The following table holds results for 11 point defects in crystals that contain platinum, namely their change in volume per atom, distance to the site's neighbours and density of states near the Fermi level. These were computed with PBEsol in VASP.

<table>
<tr><th>crystal</th><th>crystal structure</th><th>defect</th><th>change in volume (%)</th><th>mean distance to neighbours (Å)</th><th>DOS within 0.4 eV of the Fermi level (states/eV per atom)</th></tr>
<tr><td>Al2Pt</td><td>antifluorite</td><td>Ag-doped, cell of 24 atoms</td><td>0.88</td><td>2.6257</td><td>0.38</td></tr>
<tr><td>Pt2MoSi3</td><td>Pmc2_1</td><td>As-doped, cell of 24 atoms</td><td>1.02</td><td>2.6333</td><td>0.24</td></tr>
<tr><td>FeNi5Pt2</td><td>P4/mmm</td><td>10% Pd</td><td>2.37</td><td>2.6132</td><td>1.22</td></tr>
<tr><td>PtBi</td><td>NiAs type</td><td>12.5% Sn</td><td>−1.36</td><td>2.7594</td><td>0.45</td></tr>
<tr><td>Ni3PtSiGe</td><td>P3m1</td><td>16.7% Pd</td><td>−0.28</td><td>2.5377</td><td>0.49</td></tr>
<tr><td>PtBiSb</td><td>R3</td><td>25% In</td><td>−0.97</td><td>2.7949</td><td>0.44</td></tr>
<tr><td>PtSi</td><td>Pnma</td><td>6.25% Sb</td><td>2.37</td><td>2.7536</td><td>0.26</td></tr>
<tr><td>GdPt2Sn</td><td>P6_3/mmc</td><td>12.5% Al</td><td>−0.86</td><td>2.6201</td><td>0.49</td></tr>
<tr><td>PtRhRu2</td><td>Pmm2</td><td>12.5% Au</td><td>1.73</td><td>2.7579</td><td>1.27</td></tr>
<tr><td>PdPtTe2</td><td>Pmmm</td><td>25% Ag</td><td>2.16</td><td>2.7167</td><td>0.27</td></tr>
<tr><td>GaInPt</td><td>half-Heusler</td><td>Ni-doped, cell of 24 atoms</td><td>−1.67</td><td>2.5646</td><td>0.43</td></tr>
</table>

Looking at the density of states near the Fermi level column, PtRhRu2 with 12.5% Au comes out on top with 1.27 states/eV per atom and As-doped Pt2MoSi3 at the bottom with 0.24 states/eV per atom. There is no clear connection here between the distance to the site's neighbours and the density of states near the Fermi level. A similar distance to the site's neighbours does not mean a similar density of states near the Fermi level here. The distance to the site's neighbours is 2.7536 Å for PtSi with 6.25% Sb and 2.7579 Å for PtRhRu2 with 12.5% Au, while the density of states near the Fermi level is 0.26 states/eV per atom and 1.27 states/eV per atom.